### Mean nearest-neighbour distances in a set of crystals of space group P-3m1 that contain sulfur

The table below gives the mean nearest-neighbour distances of 15 crystals of space group P-3m1 that contain sulfur, calculated with PBE+D3(BJ) in GPAW. The mean atomic mass listed here requires no calculation beyond averaging the atomic masses in the formula.

| crystal | mean atomic mass (u) | mean nearest-neighbour distance (Å) |
|---|---|---|
| Hf5Se8S2 | 105.9 | 2.64 |
| ZrSnSe2S2 | 72.0 | 2.63 |
| Sn5Se2S8 | 67.2 | 2.60 |
| Nb2Se3S | 75.8 | 2.55 |
| HfPtSe2S2 | 99.3 | 2.53 |
| Hf2TiSe2S4 | 76.8 | 2.53 |
| ZrHf2NbS8 | 66.5 | 2.53 |
| W2Se3S | 106.1 | 2.49 |
| Re2Se3S | 106.9 | 2.48 |
| Hf3V2S10 | 63.9 | 2.47 |
| VSnS4 | 49.6 | 2.47 |
| Ta4WS8 | 89.5 | 2.46 |
| Ta4NiS8 | 79.9 | 2.44 |
| TaWS4 | 82.2 | 2.44 |
| Pt3SnS8 | 80.0 | 2.42 |

In terms of mean nearest-neighbour distance, Hf5Se8S2 (2.64 Å) and Pt3SnS8 (2.42 Å) mark the two ends of the range. Within this set, knowing the mean atomic mass of a crystal says little about its mean nearest-neighbour distance.